Calculated values of maximum gap near the Fermi level and distance to the site's neighbours are given below for 7 bismuth-doped crystals. All calculations used PBE+D3(BJ) and were run in GPAW.

| crystal | crystal structure | defect | max. gap near the Fermi level (eV) | mean distance to neighbours (Å) |
|---|---|---|---|---|
| Ga4TeSe2S | R3m | Bi-doped, cell of 32 atoms | 0.224 | 2.67 |
| Mo2TeSeS2 | P3m1 | Bi-doped, cell of 24 atoms | 0.272 | 2.84 |
| Ga2TeSe | R3m | Bi-doped, −1% biaxial strain in the (0001) plane, cell of 28 atoms | 0.329 | 2.69 |
| Sb2S3 | R-3m | Bi-doped, +1.5% biaxial strain in the (0001) plane, cell of 35 atoms | 0.348 | 3.01 |
| W4Te3Se5 | P3m1 | Bi-doped, cell of 36 atoms | 0.480 | 2.85 |
| W3MoTe4Se4 | Pmm2 | Bi-doped, cell of 24 atoms | 0.562 | 2.87 |
| BaSnF4 | P4/nmm | Bi-doped, cell of 24 atoms | 2.458 | 2.33 |

Comparing distance to the site's neighbours with maximum gap near the Fermi level across the table shows no obvious pattern. For the 3 entries that contain sulfur, the mean maximum gap near the Fermi level is 0.281 eV. The remaining entries have a mean of 0.957 eV.